# Crystals that contain tantalum: mean nearest-neighbour distance and density

Below are the mean nearest-neighbour distance and density of 13 crystals that contain tantalum. They were calculated, not measured. The method was SevenNet-0, and the program was SevenNet. The mean atomic mass depends only on the formula. It is not an output of the calculations.

| crystal | mean nearest-neighbour distance (Å) | density (g/cm³) | mean atomic mass (u) |
|---|---|---|---|
| TaNbO5 (I4mm) | 1.9244 | 4.31 | 50.6 |
| TaNbO5 (Cmcm) | 1.9258 | 4.31 | 50.6 |
| Ta2NbVO8 (Cmm2) | 2.0112 | 7.27 | 52.8 |
| Y3TaO7 (C222_1) | 2.1128 | 6.16 | 50.9 |
| Na4TaO4 (I4/m) | 2.1129 | 3.94 | 37.4 |
| TaVC2 (R-3m) | 2.1499 | 10.43 | 64.0 |
| Ta6CN2 (P-31m) | 2.1795 | 15.11 | 125.1 |
| TaNbN2 (P-3m1) | 2.2130 | 11.41 | 75.5 |
| TaSN (P2_1/c) | 2.2263 | 9.30 | 75.7 |
| TaCo3 (R-3m) | 2.4904 | 12.33 | 89.4 |
| TaNi3 (I4/mmm) | 2.5603 | 12.03 | 89.3 |
| Ta2Ni (antifluorite) | 2.5666 | 13.42 | 140.2 |
| Hf2Ta3MnSb2 (Pm) | 2.7200 | 13.17 | 149.8 |

No crystal in the table exceeds the mean nearest-neighbour distance of Hf2Ta3MnSb2, which is 2.7200 Å. None falls below that of TaNbO5 (I4mm), which is 1.9244 Å. In most pairs of crystals, the one with the larger mean nearest-neighbour distance also has the higher mean atomic mass. Na4TaO4 does not fit this pattern when set beside Ta2NbVO8. Its mean nearest-neighbour distance is larger, 2.1129 Å against 2.0112 Å. Its mean atomic mass is lower, 37.4 u against 52.8 u. TaSN and Ta6CN2 likewise contradict the tendency. Of the two, TaSN has the larger mean nearest-neighbour distance (2.2263 Å versus 2.1795 Å). The mean atomic mass of TaSN (75.7 u) is still lower than that of Ta6CN2 (125.1 u). A similar mean nearest-neighbour distance does not imply a similar mean atomic mass. TaNi3 has 2.5603 Å and Ta2Ni has 2.5666 Å. The mean atomic masses are 89.3 u and 140.2 u.